This table gives 9 films with (111) faces and their mean nearest-neighbour distance and surface energy. All values come from MEAM calculations run in LAMMPS.

\begin{tabular}{lrrrr}
\hline
crystal & crystal structure & film & mean nearest-neighbour distance (Å) & surface energy (J/m²) \\
\hline
Fe(111) & bcc & 5.7 Å & 2.3778 & 2.5 \\
Ni(111) & fcc & 4.1 Å & 2.4430 & 1.6 \\
Ni3Pd(111) & Cu3Au type & 4.2 Å & 2.4993 & 1.5 \\
Cu3Pd(111) & Cu3Au type & 6.3 Å & 2.5223 & 1.3 \\
Fe3Pd(111) & Cu3Au type & 8.6 Å & 2.5728 & 2.0 \\
Al3Co(111) & Cu3Au type & 10.9 Å & 2.6089 & 1.2 \\
Rh(111) & fcc & 8.7 Å & 2.6870 & 2.6 \\
FePd3(111) & Cu3Au type & 6.6 Å & 2.6981 & 1.8 \\
Pd(111) & fcc & 9.0 Å & 2.7363 & 1.4 \\
\hline
\end{tabular}

The mean nearest-neighbour distance does not follow the surface energy in any clear way here. Among these crystals, the surface energy is highest for Rh(111) and lowest for Al3Co(111). The values are 2.6 J/m² and 1.2 J/m².